For this report I calculated the volume per atom and maximum zone-centre phonon frequency without LO shift of 18 crystals that contain selenium, using SevenNet-l3i5+D3(BJ) in SevenNet 0.13.0, and the results are gathered in the table below.

\begin{tabular}{lrrr}
\hline
crystal & structure & volume per atom (Å³) & max. phonon at Γ, no LO shift (cm⁻¹) \\
\hline
BiSbTe2Se & R3m & 30.63 & 167.35 \\
Sb6Te6Se2S & Cm & 28.91 & 200.90 \\
SrHfSe3 & P4mm & 27.89 & 242.83 \\
MgTiSe3 & P4mm & 27.40 & 422.78 \\
Cd3Hg4Se3S4 & R3m & 27.22 & 270.02 \\
CdAg2GeSe4 & I-42m & 26.20 & 259.87 \\
GaInSeS & Pm & 25.68 & 301.59 \\
Ga6TeSe5 & Cm & 25.61 & 277.17 \\
Sn2Se3S & Cm & 25.34 & 278.50 \\
Ga4TeSeS2 & P3m1 & 24.82 & 296.20 \\
Al4Se3S & P3m1 & 24.15 & 534.79 \\
HfSnSe2S2 & P3m1 & 23.57 & 314.37 \\
Sn4SeS7 & Pm & 23.37 & 331.19 \\
Zn4Cd3Se3S4 & R3m & 23.23 & 322.32 \\
PtSn2Se2S4 & C2/m & 21.60 & 306.01 \\
ZrHfSeS5 & Pm & 20.71 & 504.57 \\
InCu2BSe4 & I-4 & 20.46 & 554.59 \\
WMoSe2S2 & P-6m2 & 18.53 & 455.76 \\
\hline
\end{tabular}

Broadly speaking, the maximum zone-centre phonon frequency without LO shift falls as the volume per atom rises, though there are some exceptions. One exception concerns MgTiSe3 and Ga4TeSeS2. The volume per atom is larger for MgTiSe3 (27.40 Å³) than for Ga4TeSeS2 (24.82 Å³), while the maximum zone-centre phonon frequency without LO shift of MgTiSe3, at 422.78 cm⁻¹, is higher than that of Ga4TeSeS2, at 296.20 cm⁻¹.

Another case that does not fit is Al4Se3S against PtSn2Se2S4. Although Al4Se3S has the larger volume per atom, at 24.15 Å³ rather than 21.60 Å³, its maximum zone-centre phonon frequency without LO shift of 534.79 cm⁻¹ is higher than the 306.01 cm⁻¹ calculated for PtSn2Se2S4. The volume per atom ranges from 18.53 Å³ for WMoSe2S2 up to 30.63 Å³ for BiSbTe2Se.